I calculated the volume per atom, density and formation energy of 9 crystals that contain hafnium with PBEsol in VASP 6.6.1, and the results are in the table below. Unlike the other columns, the mean atomic mass was not calculated but taken from the formula.

| crystal | structure | volume per atom (Å³) | mean atomic mass (u) | density (g/cm³) | formation energy (eV/atom) |
|---|---|---|---|---|---|
| Hf3GeO8 | Amm2 | 10.65 | 61 | 9.6 | -3.0652 |
| Zr2HfTi2N5 | Immm | 10.81 | 53 | 8.1 | -1.9194 |
| Hf5InN6 | C2/m | 11.54 | 91 | 13.1 | -1.5172 |
| Hf3TiC4 | P4/mmm | 11.70 | 79 | 11.2 | -0.9637 |
| HfTi2VO8 | P-4m2 | 11.73 | 38 | 5.3 | -3.0673 |
| Sr2HfTiO6 | C2/m | 12.62 | 50 | 6.5 | -3.3871 |
| HfFe2 | P6_3/mmc | 13.49 | 97 | 11.9 | -0.3628 |
| ZrHfAl2Ni2 | P-62m | 15.40 | 74 | 7.9 | -0.6638 |
| HfAlAu2 | Heusler | 17.42 | 150 | 14.3 | -0.5528 |

There is a general tendency for the mean atomic mass and the formation energy to rise together, though not in every case. This does not hold for Hf5InN6 and ZrHfAl2Ni2. Although Hf5InN6 has a higher mean atomic mass, 91 u against 74 u, its formation energy of -1.5172 eV/atom is lower than the -0.6638 eV/atom of ZrHfAl2Ni2. Taking the 3 crystals that contain oxygen on their own, their formation energy averages -3.1732 eV/atom, against -0.9966 eV/atom for the rest. These results don't settle whether the crystals can be made. Some of them exist only on paper.